So far, 12 crystals of space group Imm2 that contain sulfur have been calculated with HSE06@PBE in GPAW, and their minimum direct gaps are listed in the table. Relaxation of the structures had been done with PBEsol before this step. As for the mean atomic mass, it is given by the formula rather than computed.

```json
[
  {"crystal": "MgZn2S3", "mean atomic mass (u)": 41.87, "minimum direct gap (eV)": 3.69},
  {"crystal": "MgZn2SeS2", "mean atomic mass (u)": 49.69, "minimum direct gap (eV)": 3.18},
  {"crystal": "Mg3TeSeS", "mean atomic mass (u)": 51.92, "minimum direct gap (eV)": 2.90},
  {"crystal": "MgCd2S3", "mean atomic mass (u)": 57.55, "minimum direct gap (eV)": 2.73},
  {"crystal": "Be2HgSeS2", "mean atomic mass (u)": 60.28, "minimum direct gap (eV)": 2.11},
  {"crystal": "BeCd2SeS2", "mean atomic mass (u)": 62.82, "minimum direct gap (eV)": 2.56},
  {"crystal": "Zn2CdSeS2", "mean atomic mass (u)": 64.38, "minimum direct gap (eV)": 2.25},
  {"crystal": "Zn5TeSe2S2", "mean atomic mass (u)": 67.66, "minimum direct gap (eV)": 1.87},
  {"crystal": "Zn3TeSeS", "mean atomic mass (u)": 72.46, "minimum direct gap (eV)": 2.05},
  {"crystal": "Cd4HgS5", "mean atomic mass (u)": 81.05, "minimum direct gap (eV)": 1.66},
  {"crystal": "Cd2HgS3", "mean atomic mass (u)": 86.93, "minimum direct gap (eV)": 1.46},
  {"crystal": "Cd5TeSe2S2", "mean atomic mass (u)": 91.17, "minimum direct gap (eV)": 1.09}
]
```

At 3.69 eV, the minimum direct gap of MgZn2S3 is the largest in the set, while Cd5TeSe2S2 comes lowest with 1.09 eV. In general, the minimum direct gap is smaller where the mean atomic mass is higher, with some exceptions. The trend does not hold for BeCd2SeS2 and Be2HgSeS2. Although BeCd2SeS2 has the higher mean atomic mass (62.82 u against 60.28 u), its minimum direct gap is larger: 2.56 eV against 2.11 eV. Taking the 4 crystals that contain magnesium separately, their mean minimum direct gap is 3.12 eV, and that of the others 1.88 eV.